## Degree of spin polarisation near the Fermi level, formation energy, maximum atomic spin moment and mean nearest-neighbour distance of crystals of four elements

Here we look at 14 crystals of four elements. For each one, the degree of spin polarisation near the Fermi level, formation energy, maximum atomic spin moment and mean nearest-neighbour distance were computed with PBEsol, using the unnamed plane-wave code, and the results are collected in the table.

```
crystal     structure  degree of spin polarisation (%)  formation energy (eV/atom)  max. spin moment of an atom (μB)  mean nearest-neighbour distance (Å)
Gd2GaAu2P       P-6m2                               19                      −0.877                               7.0                                 2.70
NbMnTlCo        F-43m                               23                       0.288                               2.2                                 2.68
MnInAgPd        F-43m                               31                      −0.106                               3.9                                 2.77
EuZn2AlPt        Imm2                               33                      −0.597                               6.6                                 2.64
EuAlGa2Pt        Imm2                               41                      −0.786                               6.7                                 2.61
EuAlPtGe2        Imm2                               42                      −0.794                               6.7                                 2.59
V2Pd3PtGe2         Pm                               53                      −0.326                               1.2                                 2.59
CsEuGa4H4        P2/m                               60                      −0.283                               6.5                                 1.87
Ba2VSbO6           Pm                               74                      −2.299                               0.4                                 2.00
Ba2FeHgS4      P4/mmm                               75                      −1.158                               2.7                                 2.51
Lu2TiCoO6       Fm-3m                               84                      −2.520                               0.7                                 2.02
Ca2TiMnO6      P4/mmm                              100                      −2.754                               2.3                                 2.02
Pr2TiCoO6       Fm-3m                              100                      −2.771                               2.1                                 2.04
SmYO2F2           R3m                              100                      −3.732                               4.9                                 2.31
```

A crystal with a larger mean nearest-neighbour distance will, more often than not, have a lower degree of spin polarisation near the Fermi level. Not every pair follows this rule. SmYO2F2 has a larger mean nearest-neighbour distance than CsEuGa4H4 (2.31 Å against 1.87 Å), yet its degree of spin polarisation near the Fermi level is higher: 100 % against 60 %. If we take only the crystals that contain oxygen, there are 5 of them, and their mean degree of spin polarisation near the Fermi level is 92 %. The remaining ones come to 42 %.